The table lists the density of states near the Fermi level, mean nearest-neighbour distance and density of 9 crystals that contain hafnium, calculated with PBE in CP2K 2026.2.

```
crystal     structure  DOS within 0.2 eV of the Fermi level (states/eV per atom)  mean nearest-neighbour distance (Å)  density (g/cm³)
HfTi2V2Si3         Pm                                                      0.801                               2.5415              6.4
HfTiCN            R3m                                                      0.309                               2.2070              9.5
HfNiSi2Ge2       F222                                                      0.570                               2.6930              7.7
ZrHfMoSi6          P2                                                      0.246                               2.5916              6.4
HfSiGe           Fdd2                                                      0.327                               2.6872              9.0
ZrHfCu           I4mm                                                      0.544                               2.8453              9.6
Hf6Sn2B         P-62m                                                      0.471                               2.7636             12.0
Hf4Si3Ge         P2/m                                                      0.441                               2.7070             10.0
Hf4CdPt          C2/m                                                      0.605                               2.9434             13.7
```

- The 5 crystals that contain silicon have a mean density of 7.9 g/cm³, compared with 11.2 g/cm³ for the others.
- In most cases, the crystals with the larger mean nearest-neighbour distance also have the higher density.
- The tendency does not hold for HfNiSi2Ge2 and HfTiCN. Although HfNiSi2Ge2 has a larger mean nearest-neighbour distance, 2.6930 Å compared with 2.2070 Å, its density of 7.7 g/cm³ is lower than the 9.5 g/cm³ of HfTiCN.